### Calculated density of states near the Fermi level, mean nearest-neighbour distance and work function of films with (110) faces

Each row of the table is one of 14 films with (110) faces. The columns give density of states near the Fermi level, mean nearest-neighbour distance and work function, calculated with PBE and the program VASP 6.6.1.

| crystal | crystal structure | film | DOS within 0.2 eV of the Fermi level (states/eV per atom) | mean nearest-neighbour distance (Å) | work function (eV) |
|---|---|---|---|---|---|
| Al3Ni5Sn2(110) | – | 10 Å, Sn at the surface | 0.45 | 2.4813 | 4.17 |
| TaWMo(110) | Fmm2 | 3.9 Å | 1.20 | 2.5191 | 4.22 |
| In4Ni(110) | Ccce | 5.6 Å | 0.67 | 2.6223 | 4.01 |
| Zn2GaNi3(110) | P4/mmm | 3.9 Å | 0.66 | 2.4444 | 4.47 |
| Ni2HgSi(110) | P4/mmm | 8.1 Å | 0.43 | 2.4352 | 4.60 |
| Al4CuPt(110) | Cmme | 8.9 Å | 0.42 | 2.5220 | 4.48 |
| CuSe2(110) | Pa-3 | 6.6 Å | 0.58 | 2.3853 | 5.08 |
| TiTaSi4(110) | F222 | 8.3 Å | 0.57 | 2.5227 | 4.21 |
| YAu(110) | CsCl type | 10.2 Å | 0.80 | 2.9986 | 3.33 |
| PdSe2(110) | Pa-3 | 4.4 Å | 0.61 | 2.4005 | 4.94 |
| TaCoSb(110) | half-Heusler | 6.3 Å | 0.57 | 2.5198 | 4.45 |
| AlFe2N3(110) | – | 9 Å, Al at the surface | 0.41 | 1.8005 | 4.50 |
| InP(110) | – | 10 Å, In at the surface | 0.52 | 2.6923 | 4.62 |
| CoNiCu(110) | I4mm | 5.3 Å | 1.22 | 2.4457 | 4.67 |

- Now we compare the density of states near the Fermi level with the mean nearest-neighbour distance. In this table, no clear relation between them can be seen.
- Look at the column for the density of states near the Fermi level. Its largest entry, 1.22 states/eV per atom, is that of CoNiCu(110). Its smallest entry, 0.41 states/eV per atom, is that of AlFe2N3(110).
- Some crystals here contain aluminium, namely 3 of them. Their density of states near the Fermi level averages 0.43 states/eV per atom. The rest average 0.71 states/eV per atom.